**Summary of mean nearest-neighbour distance, maximum zone-centre phonon frequency without LO shift, formation energy and minimum optical phonon frequency for crystals that contain bromine**

For 11 crystals that contain bromine, the mean nearest-neighbour distance, maximum zone-centre phonon frequency without LO shift, formation energy and minimum optical phonon frequency were calculated in UPET 0.3.1 with PET-OMat-S, and the table collects the results.

| crystal | structure | mean nearest-neighbour distance (Å) | max. phonon at Γ, no LO shift (cm⁻¹) | formation energy (eV/atom) | min. optical phonon at Γ (cm⁻¹) |
|---|---|---|---|---|---|
| Ca2BiBr | P-6m2 | 3.21 | 224.4 | −1.226 | 37 |
| Ag3BrCl2 | Immm | 2.80 | 152.9 | −0.522 | 35 |
| La3MnBr3 | Pm-3m | 3.03 | 157.6 | −1.143 | 28 |
| K2PtI3Br | Amm2 | 2.84 | 196.7 | −1.085 | 26 |
| Cs3SbAsBr9 | P3m1 | 2.96 | 217.7 | −1.296 | 13 |
| Cs2CdPbBr6 | P4/mmm | 3.09 | 149.5 | −1.409 | −26 |
| Au2IBr | R3m | 2.70 | 139.7 | −0.016 | −38 |
| K2SnPbBr6 | P4/mmm | 3.18 | 152.9 | −1.297 | −52 |
| K2CuBr2Cl | P3m1 | 2.96 | 184.8 | −1.301 | −56 |
| CsCuBr3 | P6_3/mmc | 2.85 | 162.1 | −1.029 | −65 |
| KGaBr3 | R3c | 2.87 | 136.3 | −1.222 | −117 |

- Of all entries, the formation energy was highest for Au2IBr (−0.016 eV/atom) and lowest for Cs2CdPbBr6 (−1.409 eV/atom).
- Crystals with a higher formation energy mostly had a smaller mean nearest-neighbour distance.
- One exception was Ca2BiBr: its formation energy was higher than that of K2CuBr2Cl (−1.226 eV/atom against −1.301 eV/atom), yet its mean nearest-neighbour distance was larger (3.21 Å against 2.96 Å).

In the phonon table, negative frequencies stood for imaginary ones, which meant that the structure was not stable in this form. These calculations did not show whether all of these crystals can be made, and some exist only on paper.